The table below lists the mean nearest-neighbour distance, net spin moment per atom and density of states near the Fermi level of 9 films with (11-20) faces, all calculated with PBEsol in the unnamed code.

```
crystal          crystal structure   film  mean nearest-neighbour distance (Å)  net moment per atom (μB)  DOS within 0.2 eV of the Fermi level (states/eV per atom)
FeCo2(11-20)                 P-6m2  3.7 Å                                2.352                     2.131                                                       1.08
Co3Ni2Ru(11-20)               P3m1  5.1 Å                                2.376                     1.131                                                       1.46
Co2RhRu2(11-20)                R3m  5.2 Å                                2.433                     0.642                                                       1.55
TaCo2Cu(11-20)                P3m1  8.0 Å                                2.379                     0.594                                                       1.17
Co3Ru4(11-20)                 R-3m  3.9 Å                                2.392                     0.589                                                       1.71
CrNi3(11-20)                 P-6m2  3.7 Å                                2.271                     0.392                                                       1.64
TiCrCN(11-20)                  R3m  7.4 Å                                1.895                     0.195                                                       0.60
Na2MnN2(11-20)               P-3m1  4.5 Å                                1.984                     0.182                                                       0.43
MgZnCuO3(11-20)               P3m1  6.4 Å                                1.877                     0.159                                                       0.43
```

Looking down the net spin moment per atom column, the largest value belongs to FeCo2(11-20) (2.131 μB) and the smallest to MgZnCuO3(11-20) (0.159 μB). A larger mean nearest-neighbour distance mostly goes with a larger net spin moment per atom here, although the trend is not strict. Not every crystal fits, though. Co3Ru4(11-20) has a larger mean nearest-neighbour distance than FeCo2(11-20) (2.392 Å against 2.352 Å), yet a smaller net spin moment per atom (0.589 μB against 2.131 μB). The mean net spin moment per atom is 1.017 μB among the 5 crystals that contain cobalt, compared with 0.232 μB among the rest.